For 14 point defects in crystals that contain scandium, the maximum shift of a host atom and defect formation energy were calculated at the SevenNet-l3i5 level in SevenNet. The results are tabulated below.

| crystal | crystal structure | defect | max. shift of a host atom (Å) | defect formation energy (eV) |
|---|---|---|---|---|
| Sc2AlGaO6 | R3 | Li interstitial, cell of 41 atoms | 0.34 | 0.2 |
| Sc2Sb2Te3Se3 | – | Te-on-Sb antisite (6-fold site), sheet, cell of 20 atoms | 0.31 | 0.4 |
| ScTaFeCo | P4mm | Co-on-Ta antisite, cell of 32 atoms | 0.11 | 1.2 |
| ScRu2 | P6_3/mmc | Ru vacancy (site 1 of 2), cell of 35 atoms | 0.12 | 1.4 |
| ScAlIn3N5 | R3m | N vacancy (site 2 of 5), cell of 29 atoms | 0.15 | 1.7 |
| Sc3AlN4 | C2/m | Al-on-Sc antisite (site 1 of 2), cell of 32 atoms | 0.09 | 1.8 |
| YScSi2O7 | C2 | O interstitial, cell of 34 atoms | 0.90 | 1.9 |
| MgScB4 | Pmmm | B vacancy (site 2 of 2), cell of 23 atoms | 0.15 | 2.1 |
| ScSe | NiAs type | B interstitial, cell of 37 atoms | 0.28 | 2.2 |
| ScGa5N6 | R3 | N interstitial, cell of 25 atoms | 0.59 | 2.5 |
| LuScBiSb | R3m | Lu vacancy, cell of 27 atoms | 0.09 | 2.7 |
| YScN2 | P4/mmm | Sc interstitial, cell of 33 atoms | 0.68 | 4.3 |
| ScGa2InO6 | R3 | In-on-Sc antisite, cell of 40 atoms | 0.06 | 4.9 |
| ScP | rock salt | Sc interstitial, cell of 33 atoms | 0.45 | 6.1 |

Sorting the entries by maximum shift of a host atom did not bring any order into the defect formation energy.

Each defect was neutral, and the pure elements served as the reservoir for exchanged atoms in the energies.